Calculations with PBE+D3 in VASP 6.6.1 gave the maximum zone-centre phonon frequency without LO shift, minimum optical phonon frequency and density of 8 crystals of space group P-4m2, which are listed here.

```
crystal  max. phonon at Γ, no LO shift (cm⁻¹)  min. optical phonon at Γ (cm⁻¹)  density (g/cm³)
GaAlP2                                  432.9                           118.72             3.21
Al2SbP                                  381.1                            95.38             3.47
GaAlAs2                                 364.8                            84.54             4.41
Zn2TeS                                  264.4                            71.28             5.08
SiGeSn2                                 317.5                            56.59             4.89
In2AsP                                  290.0                            56.47             5.09
Cd2TeS                                  233.9                            37.52             5.36
Hg2TeS                                  210.0                            10.93             7.69
```

- As a rule, though with exceptions, the crystals with a higher density have a lower minimum optical phonon frequency.
- The tendency does not hold for Zn2TeS and SiGeSn2. Although Zn2TeS has the higher density, 5.08 g/cm³ compared with 4.89 g/cm³, its minimum optical phonon frequency of 71.28 cm⁻¹ is higher than the 56.59 cm⁻¹ of SiGeSn2.
- Moving down the group in the series Zn2TeS 5.08 g/cm³, Cd2TeS 5.36 g/cm³, Hg2TeS 7.69 g/cm³, the density grows at each step.
- The 3 crystals that contain aluminium have a mean density of 3.70 g/cm³, the others one of 5.62 g/cm³.
- At 7.69 g/cm³, the density of Hg2TeS is the highest in the set. That of GaAlP2, 3.21 g/cm³, is the lowest.